Computed density, volume per atom and density of states near the Fermi level of crystals that contain tin

Calculations with LDA in GPAW supplied the density, volume per atom and density of states near the Fermi level of the 14 crystals that contain tin shown in the table.

| crystal | structure | density (g/cm³) | volume per atom (Å³) | DOS within 0.2 eV of the Fermi level (states/eV per atom) |
|---|---|---|---|---|
| Mg2SnPBr3 | P4/mmm | 4.290 | 24.22 | 0.1 |
| GeSn | P-3m1 | 5.730 | 27.72 | 0.2 |
| LiMgPtSn | F-43m | 8.950 | 16.00 | 0.3 |
| Si2GeSn | Pmma | 4.413 | 23.28 | 0.1 |
| Mg2SnPI3 | P4/mmm | 4.851 | 28.32 | 0.1 |
| SiSnAs2 | P3m1 | 4.969 | 24.78 | 0.4 |
| YPd2Sn | Heusler | 9.589 | 18.20 | 0.5 |
| CoCuSnBi | P3m1 | 10.578 | 17.67 | 0.6 |
| Au2PdSn | P-6m2 | 12.987 | 19.79 | 0.5 |
| NiSn | P6/mmm | 9.068 | 16.24 | 0.6 |
| Si3Ge2Sn2C3 | P3m1 | 5.335 | 15.66 | 0.2 |
| GeSn2 | fluorite | 6.559 | 26.17 | 0.4 |
| Li2AgSn | Heusler | 6.330 | 15.77 | 0.3 |
| Ni2AgSn | Heusler | 10.491 | 13.61 | 0.5 |

On the whole, the density of states near the Fermi level increases with the density, though the trend admits exceptions. One departure from the trend concerns Au2PdSn and NiSn. The density is 12.987 g/cm³ for Au2PdSn and 9.068 g/cm³ for NiSn, while the density of states near the Fermi level is 0.5 states/eV per atom and 0.6 states/eV per atom respectively, so the density of states near the Fermi level of Au2PdSn is lower.

The mean density is 4.906 g/cm³ for the 3 crystals that contain silicon and 8.129 g/cm³ for all other crystals in the table. Although their density is almost equal (8.950 g/cm³ for LiMgPtSn, 9.068 g/cm³ for NiSn), the two crystals differ markedly in density of states near the Fermi level, with 0.3 states/eV per atom and 0.6 states/eV per atom.